Below are the volume per atom and density of 16 crystals of two elements. They were calculated with BLYP+D3. The program was VASP 6.6.1. The formula of each crystal gives its mean atomic mass. No calculation is involved in that value.

```
crystal,mean atomic mass (u),volume per atom (Å³),density (g/cm³)
Re2C (P6_3/mmc),128,11.83,17.99
HfO2 (P2_1/c),70,11.71,9.95
In2Au (antifluorite),142,25.44,9.28
SnO2 (rutile),50,12.68,6.58
TiTe (rock salt),88,23.46,6.21
CaNi2 (cubic Laves),52,14.57,5.98
Cu2O (Pn-3m),48,13.43,5.90
ZrO2 (Pca2_1),41,11.70,5.83
CdTe (zinc blende),120,35.42,5.63
FeI2 (CdI2 type),103,33.03,5.19
SnS2 (CdI2 type),61,24.07,4.20
TiO2 (P4_2/mnm),27,10.72,4.12
MgO2 (Pa-3),19,9.75,3.20
SiC (P6_3mc),20,10.58,3.15
TiS3 (P2_1/m),36,19.39,3.08
ScF3 (ReO3 type),25,16.87,2.51
```

Among these crystals, the volume per atom is largest for CdTe (35.42 Å³). It is smallest for MgO2 (9.75 Å³). Where the mean atomic mass is higher, the volume per atom is usually larger too. HfO2 and TiS3 go against this tendency. The mean atomic mass of HfO2 is higher, at 70 u against 36 u. Yet its volume per atom is smaller, at 11.71 Å³ against 19.39 Å³.